Using VASP 6.6.1 with r2SCANh, the maximum atomic spin moment and maximum gap near the Fermi level were calculated for 7 point defects in crystals that contain silicon, and the results are collected in the table below. For the relaxation of the crystal structures, r2SCAN was used, a different method from the one behind these values.

```
crystal     crystal structure                                      defect  max. spin moment of an atom (μB)  max. gap near the Fermi level (eV)
In2Si2O7                 C2/m                  Zn-doped, cell of 33 atoms                             0.178                                 4.1
BaTiSi3O9               P-6c2           Ti interstitial, cell of 29 atoms                             2.259                                 2.9
Si5SnN8                    Pm                   B-doped, cell of 28 atoms                             0.547                                 2.7
Si3Ge3N8                   P3  Ge vacancy (site 1 of 2), cell of 27 atoms                             0.691                                 2.1
MgZnSiO4                   Cm                  Ga-doped, cell of 28 atoms                             0.715                                 2.0
Si2GeN4                   R3m                   C-doped, cell of 28 atoms                             0.358                                 1.8
SiGe3Sn2N8                R3m  Sn vacancy (6-fold site), cell of 27 atoms                             0.506                                 0.3
```

The largest maximum gap near the Fermi level is found for Zn-doped In2Si2O7 and the smallest for the Sn vacancy in SiGe3Sn2N8, with values of 4.1 eV and 0.3 eV. Comparing the maximum atomic spin moment with the maximum gap near the Fermi level does not show a clear pattern in this table. Taking only the 3 crystals that contain germanium, the mean maximum gap near the Fermi level comes out as 1.4 eV, compared with 2.9 eV for the remaining ones.